We calculated the minimum optical phonon frequency and density for 7 crystals of space group I-4 with MACE-MPA-0+D3(BJ) in MACE 0.3.16. The results are given in the table. Unlike the other columns, the mean atomic mass was not calculated but taken from the chemical formula.

| crystal | min. optical phonon at Γ (cm⁻¹) | density (g/cm³) | mean atomic mass (u) |
|---|---|---|---|
| Mg2SiGeN4 | 255 | 3.8 | 26 |
| Ca2SiGeN4 | 146 | 3.9 | 30 |
| Sr2SiGeN4 | 129 | 5.1 | 41 |
| Ba2SiGeN4 | 95 | 6.0 | 54 |
| NaLiIn2Se4 | 47 | 4.3 | 72 |
| Sc2TaNbO8 | 23 | 6.2 | 41 |
| BaCaTiSnO6 | -90 | 5.7 | 44 |

Crystals with a higher density mostly had a lower minimum optical phonon frequency, though the tendency was not strict. For Sr2SiGeN4 compared with NaLiIn2Se4, the tendency was reversed. The density was 5.1 g/cm³ against 4.3 g/cm³, while the minimum optical phonon frequency was 129 cm⁻¹ against 47 cm⁻¹, so Sr2SiGeN4 had the higher density and still the higher minimum optical phonon frequency. Along the series Mg2SiGeN4 255 cm⁻¹, Ca2SiGeN4 146 cm⁻¹, Sr2SiGeN4 129 cm⁻¹, Ba2SiGeN4 95 cm⁻¹, where one element moved down its group, the minimum optical phonon frequency dropped steadily. In the table of phonon frequencies, a negative value stood for an imaginary frequency, which meant that the structure was not stable in this form.